The following table gives calculated volume per atom, density, formation energy and minimum direct gap for 10 crystals of three elements. The calculations used PBE and were carried out in GPAW.

| crystal | volume per atom (Å³) | density (g/cm³) | formation energy (eV/atom) | minimum direct gap (eV) |
|---|---|---|---|---|
| K3S2O (P3) | 27.159 | 2.01 | -1.018 | 1.538 |
| NaBS2 (R3m) | 18.042 | 2.25 | -0.315 | 0.574 |
| Li3BrCl2 (P-6m2) | 18.689 | 2.54 | -1.721 | 4.626 |
| Cs5AgSe3 (P-62m) | 47.772 | 3.90 | -0.873 | 1.074 |
| Si4Ge5Sn (Imm2) | 23.428 | 4.21 | 0.052 | 0.338 |
| Zn3CdS4 (P3m1) | 21.510 | 4.21 | -0.759 | 1.491 |
| Ge2SiN4 (R3m) | 9.671 | 5.63 | -0.192 | 1.912 |
| LuAlO3 (C2/m) | 11.717 | 7.08 | -3.074 | 4.183 |
| CdHg5Se6 (C2) | 28.582 | 7.69 | -0.260 | 0.857 |
| ZrHfO4 (Pban) | 11.382 | 8.11 | -3.414 | 4.329 |

The highest formation energy in the table belongs to Si4Ge5Sn, and the lowest formation energy belongs to ZrHfO4. Sorting by minimum direct gap and by formation energy gives broadly opposite orders, since crystals with a larger minimum direct gap tend to have a lower formation energy.

When Ge2SiN4 and Cs5AgSe3 are compared, the tendency is reversed: Ge2SiN4 has the larger minimum direct gap, 1.912 eV against 1.074 eV, yet its formation energy is higher, -0.192 eV/atom against -0.873 eV/atom. Averaged over the 3 crystals that contain oxygen, the formation energy is -2.502 eV/atom, compared with -0.581 eV/atom for the remaining crystals. With PBE, volumes are usually slightly above measured values, so densities are slightly below them.